Debye temperature and Young's modulus in crystals that contain tin

The table below lists the Debye temperature and Young's modulus of 18 crystals that contain tin, all calculated with PBEsol in CP2K 2026.2.

| crystal | structure | elastic Debye temperature (K) | Young's modulus (GPa) |
|---|---|---|---|
| GeSn | Pmma | 229.8 | 62.29 |
| Si2GeSnO8 | Pmmm | 771.4 | 332.86 |
| Sn2SN | P4/mmm | 276.3 | 79.06 |
| RuSn2 | I4/mcm | 313.0 | 157.41 |
| WSnO5 | Cc | 387.3 | 136.52 |
| RhSn2 | fluorite | 216.8 | 76.58 |
| Ti3SnC | Pm-3m | 368.1 | 121.79 |
| SnSO | P2_13 | 227.1 | 46.47 |
| AuSn | CsCl type | 100.8 | 24.03 |
| Ti6AlSnC2 | Fm-3m | 517.2 | 194.92 |
| ZnSnO3 | R32 | 422.3 | 145.44 |
| ZnSnN2 | P3m1 | 425.1 | 155.19 |
| TiSnS4 | Imma | 300.8 | 60.90 |
| GeSnTeSe | P4/mmm | 257.1 | 81.95 |
| PdSnBr6 | R-3 | 158.8 | 28.71 |
| HfSnSe2S2 | C2 | 136.5 | 20.07 |
| TaCoSn | half-Heusler | 355.2 | 225.15 |
| PdSn2 | fluorite | 191.2 | 59.43 |

The highest Debye temperature belongs to Si2GeSnO8 (771.4 K), while AuSn has the lowest (100.8 K). Crystals with a higher Debye temperature tend to have a higher Young's modulus as well. One exception is WSnO5. Its Debye temperature of 387.3 K is higher than the 313.0 K of RuSn2, but its Young's modulus, at 136.52 GPa, is lower than that of RuSn2, at 157.41 GPa. The tendency does not hold for ZnSnO3 and TaCoSn either. Here ZnSnO3 is the crystal with the higher Debye temperature, 422.3 K as opposed to 355.2 K, while its Young's modulus (145.44 GPa) is lower than that of TaCoSn (225.15 GPa). If we separate the 4 crystals that contain oxygen from the rest, the mean Debye temperature comes to 452.0 K for that group and 274.8 K for the others.